Each of the 12 crystals that contain oxygen in this table has its formation energy and maximum zone-centre phonon frequency without LO shift given, calculated with SevenNet-0 in SevenNet.

| crystal | structure | formation energy (eV/atom) | max. phonon at Γ, no LO shift (cm⁻¹) |
|---|---|---|---|
| CsLiSO | P3m1 | -0.9068 | 834 |
| RbNaTa2O6 | Amm2 | -2.6366 | 817 |
| Ca2LaTaO6 | Pmm2 | -2.9798 | 799 |
| BaSrHfSnO6 | Pmmm | -2.8335 | 741 |
| ZnAl4CdO8 | Cm | -2.3996 | 729 |
| Na4TaO4 | I4/m | -1.8203 | 704 |
| La2YCu3O6 | C2/m | -2.3727 | 674 |
| Sr2SnPbO6 | Pmm2 | -1.9270 | 662 |
| HfGeO3 | cubic perovskite | -2.1708 | 625 |
| KInCu2O4 | Amm2 | -0.8465 | 602 |
| Ag4Te6CO | P-62m | 0.2071 | 560 |
| KCuSbO3 | Imm2 | -0.9052 | 505 |

The maximum zone-centre phonon frequency without LO shift ranges from 505 cm⁻¹ for KCuSbO3 up to 834 cm⁻¹ for CsLiSO. Crystals with a higher maximum zone-centre phonon frequency without LO shift mostly have a lower formation energy.

CsLiSO and ZnAl4CdO8 go against this. CsLiSO has the higher maximum zone-centre phonon frequency without LO shift, 834 cm⁻¹ to 729 cm⁻¹, while its formation energy of -0.9068 eV/atom is higher than the -2.3996 eV/atom of ZnAl4CdO8. The 3 crystals that contain copper have a mean maximum zone-centre phonon frequency without LO shift of 594 cm⁻¹. The others average 719 cm⁻¹.